### Computed band gaps of crystals that contain carbon

We calculated band gaps for 10 crystals that contain carbon. The runs used PBEsol+D3(BJ) in GPAW. Results are in the table. Before these calculations, the structures were relaxed with HSE06+D3. Mean atomic mass comes from the chemical formula, not from the calculations.

```
crystal	structure	band gap (eV)	mean atomic mass (u)
CF4	C2/c	9.41	17.60
CO2	Pnma	6.62	14.67
CuC2N3	Cmcm	3.22	21.60
CS2	Pbcn	3.20	25.38
AgC2N3	Cmcm	3.02	28.99
HgH14C14N2Cl2O	P-1	2.12	14.64
CdH14C14N2Cl2O	P-1	2.08	12.05
Au2C2SN2O	Pm	1.88	61.75
H3C4S2NO	P-1	1.25	13.20
H2C7S6	P-1	1.15	18.56
```

CF4 has the largest band gap in the table, at 9.41 eV. H2C7S6 has the smallest, at 1.15 eV. No clear link between the band gap and the mean atomic mass appears in these results.

These calculations do not show whether all of these crystals can be made. Some exist only on paper.